All lattice parameter c and lattice parameter b values for the 8 crystals of space group C2 that contain carbon below were calculated in the unnamed code at the r2SCAN+rVV10 level.

```
crystal	c (Å)	b (Å)
Li4GeCO6	5.59	5.3050
Li4TiCO6	5.56	5.3794
Pd5PtC2	5.59	5.0464
Li4VCO6	5.50	5.3247
Li4HfCO6	5.71	5.3734
AuPd5C2	5.53	5.0395
CoPd5C2	5.63	5.0002
Li4ZrCO6	5.76	5.3486
```

Across these entries, the lattice parameter c does not follow the lattice parameter b in any recognizable way. Of all the crystals in the table, Li4TiCO6 shows the largest lattice parameter b (5.3794 Å) and CoPd5C2 the smallest (5.0002 Å).